Mean nearest-neighbour distance, ionisation energy and band gap of films with (001) faces

The table below gives mean nearest-neighbour distance, ionisation energy and band gap for 11 films with (001) faces, all calculated with PBEsol using VASP.

```
crystal        crystal structure                   film  mean nearest-neighbour distance (Å)  ionisation energy (eV)  band gap (eV)
Ga2AsP(001)                 C2/m                  6.7 Å                                2.342                     5.0           0.56
ZnP2(001)               P4_32_12                  9.2 Å                                2.220                     5.1           1.37
Sc3Ga2N5(001)               C2/m                 19.7 Å                                2.066                     5.3           1.05
Na3PS4(001)                I-43m                 17.3 Å                                2.343                     5.7           2.32
SnO2(001)                  Fd-3m                  9.0 Å                                2.078                     6.4           1.17
ScTaO4(001)                 P2/c                  7.7 Å                                1.924                     6.5           2.99
TiO2(001)                   Pbcn                  9.8 Å                                1.830                     7.0           2.55
CsReO4(001)             I4_1/amd                 11.0 Å                                1.964                     7.4           4.06
GeO2(001)                   Pbcn                  7.2 Å                                1.790                     7.5           2.04
ZnF2(001)                 rutile                  7.8 Å                                1.942                     7.5           3.44
SiO2(001)                      –  9 Å, O at the surface                                1.592                     8.1           3.64
```

The largest band gap in the table belongs to CsReO4(001) (4.06 eV), the smallest to Ga2AsP(001) (0.56 eV). I see a general tendency for a larger band gap to go with a higher ionisation energy.

One case against the trend: for ScTaO4(001) the band gap is 2.99 eV and the ionisation energy is 6.5 eV, for GeO2(001) the band gap is 2.04 eV and the ionisation energy is 7.5 eV. The larger band gap here comes with the lower ionisation energy. For the crystals that contain phosphorus, 3 in all, the band gap averages 1.42 eV. For the remaining ones it averages 2.62 eV.